### Calculated Poisson's ratio and formation energy of crystals of space group P4/mmm that contain oxygen

The table collects the calculated Poisson's ratio and formation energy of 11 crystals of space group P4/mmm that contain oxygen, obtained with r2SCAN as implemented in VASP 6.6.1.

```
crystal    Poisson's ratio  formation energy (eV/atom)
Ca6SiGeO2             0.17                     −1.6939
MgCdO2                0.29                     −1.9855
BaNbPO2               0.26                     −2.0861
SrCdO2                0.27                     −2.0909
CaCdO2                0.27                     −2.2705
SrMgO2                0.23                     −2.6117
BaTaNO2               0.23                     −2.6194
Ba2ZrPbO6             0.25                     −2.7966
KHf2BiO6              0.28                     −2.9017
BaZr2PbO6             0.27                     −3.1814
Ba2TaAlO6             0.22                     −3.2863
```

For the crystals considered here, Poisson's ratio and formation energy vary largely independently of each other. Values of the Poisson's ratio range from 0.17 for Ca6SiGeO2 to 0.29 for MgCdO2. The 3 crystals that contain cadmium have a mean Poisson's ratio of 0.28, compared with 0.24 for the remaining crystals.